### Calculated net spin moment per atom and degree of spin polarisation near the Fermi level for crystals of four elements

The table lists net spin moment per atom and degree of spin polarisation near the Fermi level for 9 crystals of four elements, calculated with vdW-DF2 in SIESTA 5.4.2. Structural relaxation was done beforehand, with PBEsol. Unlike the other columns, the mean atomic mass comes from the formula and was not calculated.

```
crystal	structure	net moment per atom (μB)	mean atomic mass (u)	degree of spin polarisation (%)
NiAg2GeO4	Pmm2	0.123	51.4	52.80
FeCo2Ni4Cu	Pmm2	1.005	59.0	65.25
FeCo2Ni4Ag	Pmm2	1.010	64.5	67.42
FeCo2Ni4Au	Pmm2	1.021	75.7	69.44
MnFe3NiPt	Pm	1.574	79.4	12.52
Fe3NiCuPt	Pm	1.469	80.8	57.28
MnFe2Ni5Pt2	P4mm	1.217	85.0	44.50
MnFeNiPt	Pmmm	1.550	91.1	7.83
MnFe2Pd5Pt2	P4mm	1.172	108.9	35.73
```

The highest degree of spin polarisation near the Fermi level in the table belongs to FeCo2Ni4Au, at 69.44 %. At the other end is MnFeNiPt, with 7.83 %. The degree of spin polarisation near the Fermi level and the net spin moment per atom tend to move in opposite directions: a higher degree of spin polarisation near the Fermi level usually comes with a smaller net spin moment per atom. An exception appears with FeCo2Ni4Au (degree of spin polarisation near the Fermi level 69.44 %, net spin moment per atom 1.021 μB) and NiAg2GeO4 (degree of spin polarisation near the Fermi level 52.80 %, net spin moment per atom 0.123 μB): the crystal with the higher degree of spin polarisation near the Fermi level, FeCo2Ni4Au, has the larger net spin moment per atom. Another case that does not fit is Fe3NiCuPt compared with MnFe2Pd5Pt2. With 57.28 %, Fe3NiCuPt has a higher degree of spin polarisation near the Fermi level than MnFe2Pd5Pt2 with 35.73 %, and still the net spin moment per atom of Fe3NiCuPt (1.469 μB) is larger than that of MnFe2Pd5Pt2 (1.172 μB). Replacing one element by its heavier group neighbours, as in FeCo2Ni4Cu 65.25 %, FeCo2Ni4Ag 67.42 %, FeCo2Ni4Au 69.44 %, increases the degree of spin polarisation near the Fermi level each time. A mean degree of spin polarisation near the Fermi level of 25.14 % holds for the 4 crystals that contain manganese, compared with 62.44 % for the others.